### Crystals that contain selenium: longitudinal speed of sound and transverse speed of sound

This file holds longitudinal speed of sound and transverse speed of sound for 11 crystals that contain selenium. The values come from Stillinger-Weber calculations run in LAMMPS.

```json
[
  {"crystal": "Zn3CdSeS3", "structure": "R3m", "longitudinal speed of sound (km/s)": 5.352, "transverse speed of sound (km/s)": 2.839},
  {"crystal": "Cd6Se5S", "structure": "P31m", "longitudinal speed of sound (km/s)": 4.190, "transverse speed of sound (km/s)": 2.418},
  {"crystal": "Zn6TeSe5", "structure": "P3m1", "longitudinal speed of sound (km/s)": 4.644, "transverse speed of sound (km/s)": 2.417},
  {"crystal": "Cd4Hg2SeS5", "structure": "P3m1", "longitudinal speed of sound (km/s)": 4.232, "transverse speed of sound (km/s)": 2.366},
  {"crystal": "Zn2CdTe2Se", "structure": "Cm", "longitudinal speed of sound (km/s)": 4.019, "transverse speed of sound (km/s)": 2.103},
  {"crystal": "Zn2Hg2SeS3", "structure": "Pmm2", "longitudinal speed of sound (km/s)": 3.984, "transverse speed of sound (km/s)": 1.901},
  {"crystal": "Zn3Hg3Te2Se3S", "structure": "P31m", "longitudinal speed of sound (km/s)": 3.671, "transverse speed of sound (km/s)": 1.853},
  {"crystal": "ZnHgSe2", "structure": "Cm", "longitudinal speed of sound (km/s)": 3.566, "transverse speed of sound (km/s)": 1.795},
  {"crystal": "Cd2Hg2Te2SeS", "structure": "Pmm2", "longitudinal speed of sound (km/s)": 3.326, "transverse speed of sound (km/s)": 1.722},
  {"crystal": "Hg5SeS4", "structure": "R3m", "longitudinal speed of sound (km/s)": 3.492, "transverse speed of sound (km/s)": 1.714},
  {"crystal": "CdHg5Se6", "structure": "P31m", "longitudinal speed of sound (km/s)": 3.184, "transverse speed of sound (km/s)": 1.622}
]
```

Sorting by transverse speed of sound roughly sorts by longitudinal speed of sound too. Crystals with a higher transverse speed of sound mostly have a higher longitudinal speed of sound. Cd6Se5S is an exception. Its transverse speed of sound is higher than that of Zn6TeSe5 (2.418 km/s against 2.417 km/s). Yet its longitudinal speed of sound is lower: 4.190 km/s against 4.644 km/s. The highest transverse speed of sound belongs to Zn3CdSeS3 (2.839 km/s). The lowest transverse speed of sound belongs to CdHg5Se6 (1.622 km/s). For the 7 crystals that contain mercury, the transverse speed of sound averages 1.853 km/s. For the remaining crystals it averages 2.444 km/s.